### Nitrogen-doped crystals compared by density of states near the Fermi level, change in volume per atom and substitution energy

For 10 nitrogen-doped crystals, the table gives density of states near the Fermi level, change in volume per atom and substitution energy. The values come from PBE calculations that I run in Quantum ESPRESSO.

<table>
<tr><th>crystal</th><th>crystal structure</th><th>defect</th><th>DOS within 0.4 eV of the Fermi level (states/eV per atom)</th><th>change in volume (%)</th><th>substitution energy (eV)</th></tr>
<tr><td>IrO2</td><td>P4_2/mnm</td><td>N-doped, cell of 24 atoms</td><td>0.5</td><td>−0.004</td><td>1.7</td></tr>
<tr><td>Sr2CuO4</td><td>I4/mmm</td><td>N-doped, cell of 35 atoms</td><td>0.5</td><td>1.067</td><td>4.5</td></tr>
<tr><td>NbC</td><td>I4/mmm</td><td>N-doped, +1.6% biaxial strain in the (001) plane, cell of 32 atoms</td><td>0.4</td><td>−0.007</td><td>−1.0</td></tr>
<tr><td>TaC</td><td>rock salt</td><td>N-doped, cell of 32 atoms</td><td>0.3</td><td>−0.144</td><td>−0.8</td></tr>
<tr><td>YB2</td><td>P6/mmm</td><td>N-doped, −1% biaxial strain in the (0001) plane, cell of 24 atoms</td><td>0.3</td><td>−0.347</td><td>0.2</td></tr>
<tr><td>Ge3C</td><td>P3m1</td><td>N-doped, cell of 36 atoms</td><td>0.2</td><td>0.605</td><td>−0.3</td></tr>
<tr><td>Si2GeC</td><td>P6_3mc</td><td>N-doped, cell of 32 atoms</td><td>0.2</td><td>0.592</td><td>0.0</td></tr>
<tr><td>Hf3TiC4</td><td>R-3m</td><td>N-doped, cell of 32 atoms</td><td>0.2</td><td>−0.385</td><td>−2.0</td></tr>
<tr><td>Si4GeC</td><td>Cm</td><td>N-doped, cell of 36 atoms</td><td>0.1</td><td>0.152</td><td>−0.4</td></tr>
<tr><td>Si4GeC3</td><td>P-43m</td><td>N-doped, cell of 32 atoms</td><td>0.0</td><td>−5.790</td><td>−4.4</td></tr>
</table>

- The change in volume per atom ranges from −5.790 % for N-doped Si4GeC3 up to 1.067 % for N-doped Sr2CuO4.
- On the whole, the substitution energy rises with the change in volume per atom: where the change in volume per atom is larger, the substitution energy tends to be higher too.
- N-doped Ge3C and N-doped IrO2 go against this: N-doped Ge3C has the larger change in volume per atom (0.605 % against −0.004 %), yet its substitution energy is lower, −0.3 eV against 1.7 eV.
- The crystals that contain silicon (3 of them) have a mean change in volume per atom of −1.682 %, the others one of 0.112 %.

The defects are neutral, and their energies refer to atoms exchanged with the pure elements.